# Computed lattice parameter c and volume per atom in crystals of space group P31m

Below are 12 crystals of space group P31m. Their lattice parameter c and volume per atom come from SCAN calculations run in VASP.

| crystal | c (Å) | volume per atom (Å³) |
|---|---|---|
| AlGa2In3Sb6 | 7.38 | 31.8 |
| AlGa2In3As6 | 6.85 | 25.5 |
| AlGa3In2As6 | 6.75 | 24.5 |
| AlGa2In3P6 | 6.60 | 22.8 |
| Al6As3P2N | 6.22 | 19.3 |
| YIn5N6 | 5.73 | 16.0 |
| ScIn5N6 | 5.67 | 15.4 |
| AlIn5N6 | 5.58 | 14.5 |
| In5BN6 | 5.43 | 13.4 |
| AlGa2In3N6 | 5.48 | 13.2 |
| Mg3SiSn2N6 | 5.39 | 12.7 |
| Al3B3SbP2N3 | 5.45 | 12.3 |

On the whole, the lattice parameter c rises with the volume per atom: where the volume per atom is larger, the lattice parameter c tends to be larger too. One case against the tendency: In5BN6 has a volume per atom of 13.4 Å³ and AlGa2In3N6 one of 13.2 Å³, but the lattice parameter c of In5BN6 (5.43 Å) is smaller than that of AlGa2In3N6 (5.48 Å). Taking only the 8 crystals that contain nitrogen, the mean volume per atom comes to 14.6 Å³, against 26.1 Å³ for the remaining ones.